Calculated Debye temperature and Young's modulus across crystals that contain silicon

For 14 crystals that contain silicon, we calculate the Debye temperature and Young's modulus with Tersoff, running the calculations in LAMMPS, and collect the results in the table below.

```
crystal    structure  elastic Debye temperature (K)  Young's modulus (GPa)
SiC           P6_3mc                         1133.3                    430
SiC      zinc blende                         1130.4                    429
Si11Ge            C2                          545.5                    133
Si11Ge          Pmm2                          545.4                    133
Si9Ge            I-4                          540.2                    134
Si7Ge          P-43m                          532.7                    134
Si3Ge          P-4m2                          499.8                    136
Si5Ge3         P-43m                          473.7                    138
SiGe        wurtzite                          453.0                    140
SiGe            P3m1                          448.7                    139
SiGe            Pmma                          448.7                    138
SiGe9          I-4m2                          394.2                    139
SiGe11            Cm                          392.3                    139
SiGe7           Amm2                          344.8                    105
```

Between SiGe7, at 105 GPa, and SiC (P6_3mc), at 430 GPa, lie the Young's moduli of all the other crystals. In these crystals, the Debye temperature does not follow the Young's modulus in any clear way.